This screening covers 18 crystals of space group R-3m that contain tellurium. For each crystal, the minimum direct gap, density, lattice parameter a and formation energy were computed at the rev-vdW-DF2 level using VASP.

| crystal | minimum direct gap (eV) | density (g/cm³) | a (Å) | formation energy (eV/atom) |
|---|---|---|---|---|
| PbBi2Te4 | 0.44 | 7.75 | 4.4710 | -0.27 |
| P2Te2Se | 0.38 | 5.42 | 3.8369 | 0.09 |
| Bi2Te2S | 0.17 | 7.40 | 4.2772 | -0.33 |
| Sc2TeSe2 | 1.35 | 4.77 | 3.9650 | -1.51 |
| Pb4As2Te2S5 | 0.19 | 6.82 | 4.0965 | -0.43 |
| As2Te2Se | 0.29 | 6.05 | 3.9836 | -0.07 |
| Pb4Bi2Te2S5 | 0.36 | 7.45 | 4.2399 | -0.53 |
| P2Te2S | 0.57 | 4.99 | 3.7812 | 0.06 |
| Sb2TeSe2 | 0.17 | 6.09 | 4.1500 | -0.20 |
| SnBi2Te4 | 0.36 | 7.29 | 4.4445 | -0.25 |
| La2Te2S | 1.04 | 5.40 | 4.4570 | -1.65 |
| Pb4Sb2Te2S5 | 0.21 | 6.84 | 4.1996 | -0.49 |
| AlSiTe | 1.17 | 3.71 | 4.0064 | -0.25 |
| BTe | 2.33 | 5.56 | 3.5831 | 0.19 |
| PbSb2Te4 | 0.17 | 6.86 | 4.3932 | -0.20 |
| AlTe | 1.36 | 4.08 | 4.1109 | -0.38 |
| Bi2TeSe2 | 0.52 | 7.59 | 4.2655 | -0.30 |
| Bi4Te5Se | 0.18 | 7.64 | 4.3771 | -0.26 |

Crystals with a larger lattice parameter a tend to have a higher density. The trend is not strict. Compare La2Te2S with Pb4Bi2Te2S5. The lattice parameter a is 4.4570 Å for La2Te2S and 4.2399 Å for Pb4Bi2Te2S5. The density, however, is 5.40 g/cm³ for La2Te2S and 7.45 g/cm³ for Pb4Bi2Te2S5, so that of La2Te2S is lower. In the series Pb4As2Te2S5 4.0965 Å, Pb4Sb2Te2S5 4.1996 Å, Pb4Bi2Te2S5 4.2399 Å, one element moves down its group. The lattice parameter a rises at each step. As2Te2Se and AlSiTe have nearly the same lattice parameter a, at 3.9836 Å and 4.0064 Å. Their densities differ clearly, at 6.05 g/cm³ and 3.71 g/cm³. The 6 crystals that contain bismuth have a mean lattice parameter a of 4.3459 Å. For the others, the mean is 4.0469 Å.